For 10 crystals of space group I4/mmm, the table gives the Young's modulus, lattice thermal conductivity at 300 K and transverse speed of sound as calculated with PBEsol. The calculations were run in Quantum ESPRESSO.

| crystal | Young's modulus (GPa) | lattice thermal conductivity at 300 K (W/(m K)) | transverse speed of sound (km/s) |
|---|---|---|---|
| Sc2InN3 | 326 | 15.9 | 4.748 |
| Mg2ZnO3 | 260 | 17.9 | 4.704 |
| Ca2ZnN2 | 122 | 11.3 | 3.610 |
| K2MgF4 | 70 | 3.1 | 3.090 |
| Sr2ZnN2 | 96 | 6.6 | 2.793 |
| Sr2HgN2 | 98 | 6.7 | 2.386 |
| Ba2ZnN2 | 66 | 2.6 | 2.127 |
| Na2HgO2 | 61 | 5.2 | 1.988 |
| Rb2HgO2 | 33 | 1.9 | 1.503 |
| Cs2HgO2 | 25 | 1.2 | 1.248 |

Of all the crystals here, Mg2ZnO3 has the highest lattice thermal conductivity at 300 K (17.9 W/(m K)), while Cs2HgO2 has the lowest (1.2 W/(m K)). Looking down the columns, the crystals with the higher Young's modulus usually also have the higher lattice thermal conductivity at 300 K.

Sc2InN3 and Mg2ZnO3 go against this. The Young's modulus of Sc2InN3 is higher (326 GPa against 260 GPa), but its lattice thermal conductivity at 300 K is lower than that of Mg2ZnO3 (15.9 W/(m K) against 17.9 W/(m K)). In the series Ca2ZnN2 11.3 W/(m K), Sr2ZnN2 6.6 W/(m K), Ba2ZnN2 2.6 W/(m K), only one element changes, moving down a group of the periodic table, and the lattice thermal conductivity at 300 K falls at every step.